This covers 8 crystals of space group P4/mmm that contain arsenic. For each one the table gives elastic constant C44, shear modulus and transverse speed of sound, calculated with PET-OMAD-S in UPET 0.3.1.

```
crystal     C44 (GPa)  shear modulus (GPa)  transverse speed of sound (km/s)
Zn4InAs3            8                 14.3                               1.5
GaPt6As            56                 51.0                               1.7
KZn4As3            11                 16.7                               1.8
LuAl2InAs4         11                 27.1                               2.0
LiAs               12                 21.0                               2.2
YAl2InAs4          17                 33.4                               2.5
Sc5GaAs6           24                 42.4                               2.9
Mg2AsH             21                 34.9                               3.3
```

The elastic constant C44 ranges from 8 GPa for Zn4InAs3 to 56 GPa for GaPt6As. There is a rough trend. A higher elastic constant C44 mostly comes with a higher shear modulus. It doesn't hold for every pair. LiAs has an elastic constant C44 of 12 GPa and LuAl2InAs4 one of 11 GPa. Still, the shear modulus of LiAs (21.0 GPa) is lower than that of LuAl2InAs4 (27.1 GPa).